# Sommerfeld coefficient, quasiparticle mass enhancement and maximum lasting d-shell moment of crystals of three elements

In this section I turn to 11 crystals of three elements. Their Sommerfeld coefficient, quasiparticle mass enhancement and maximum lasting d-shell moment, as listed below, come from calculations with PBEsol+DMFT that I carried out in w2dynamics 1.1.5 on the bands of Quantum ESPRESSO 7.5. The crystal structures used here had previously been relaxed with r2SCAN. The calculations assume a paramagnet at 600 K.

| crystal | structure | Sommerfeld coefficient γ (mJ/(K²·mol of atoms)) | mass enhancement | max. lasting moment of a d shell (μB) |
|---|---|---|---|---|
| ZrNi4Sn | F-43m | 3.6 | 1.4 | 0.111 |
| Ti3AsO2 | P-3m1 | 3.2 | 1.4 | 0.297 |
| Ni3CuSn2 | P6/mmm | 1.3 | 1.3 | 0.077 |
| TiV3Cr8 | P-4m2 | 2.8 | 1.3 | 0.265 |
| Al5CoPd3 | Imm2 | 1.4 | 1.3 | 0.297 |
| Ti4CO | I4_1md | 1.1 | 1.2 | 0.103 |
| TaV3C4 | Pm-3m | 1.6 | 1.2 | 0.135 |
| Nb4CN2 | I-4m2 | 1.2 | 1.1 | 0.109 |
| Nb2CN | Imm2 | 1.4 | 1.1 | 0.099 |
| TaNbN2 | P-3m1 | 0.7 | 1.1 | 0.059 |
| Al10WMo | P312 | 0.4 | 1.0 | 0.070 |

- Averaged over the 3 crystals that contain titanium, the maximum lasting d-shell moment is 0.222 μB. For the remaining crystals the mean is 0.120 μB.
- On the whole, crystals with a larger Sommerfeld coefficient also have a larger maximum lasting d-shell moment, although the rule is not without exceptions.
- I note an exception in ZrNi4Sn and Al5CoPd3. Although ZrNi4Sn has a larger Sommerfeld coefficient (3.6 mJ/(K²·mol of atoms)) than Al5CoPd3 (1.4 mJ/(K²·mol of atoms)), its maximum lasting d-shell moment of 0.111 μB is smaller than the 0.297 μB found for Al5CoPd3.
- Ni3CuSn2 and Ti4CO also run against the tendency: the Sommerfeld coefficient is 1.3 mJ/(K²·mol of atoms) for Ni3CuSn2 and 1.1 mJ/(K²·mol of atoms) for Ti4CO, yet the maximum lasting d-shell moment is 0.077 μB for Ni3CuSn2 and 0.103 μB for Ti4CO, so the maximum lasting d-shell moment of Ni3CuSn2 is smaller.